**Calculated mean nearest-neighbour distance, elastic constant C11 and Debye temperature for crystals of space group P4/mmm**

For this comparison I took 11 crystals of space group P4/mmm and calculated their mean nearest-neighbour distance, elastic constant C11 and Debye temperature with PET-OMat-S, using UPET 0.3.1.

| crystal | mean nearest-neighbour distance (Å) | C11 (GPa) | elastic Debye temperature (K) |
|---|---|---|---|
| Al5Co4Pt | 2.50 | 294.87 | 494 |
| Co2IrRu | 2.58 | 347.06 | 458 |
| MnCu3 | 2.56 | 156.72 | 328 |
| Ta3NbMo4 | 2.80 | 292.25 | 282 |
| MnFeCo2 | 2.48 | 295.68 | 486 |
| GaHgRe2 | 2.69 | 63.42 | 186 |
| InFePd6 | 2.75 | 185.74 | 290 |
| HfNbC2 | 2.28 | 488.52 | 600 |
| MnFe3Co2 | 2.45 | 264.97 | 477 |
| HfZn2Ga | 2.83 | 161.65 | 314 |
| CdSnSeO2 | 2.33 | 263.62 | 325 |

As a rule of thumb, the Debye temperature and the mean nearest-neighbour distance pull in opposite directions here: where the Debye temperature is higher, the mean nearest-neighbour distance tends to be smaller. Al5Co4Pt and CdSnSeO2 break the pattern. With 494 K, Al5Co4Pt has the higher Debye temperature (against 325 K for CdSnSeO2), while its mean nearest-neighbour distance of 2.50 Å is larger than the 2.33 Å of CdSnSeO2. The highest Debye temperature in the table belongs to HfNbC2, at 600 K, and the lowest to GaHgRe2, at 186 K. Averaging the Debye temperature gives 479 K for the 4 crystals that contain cobalt and 332 K for all the others.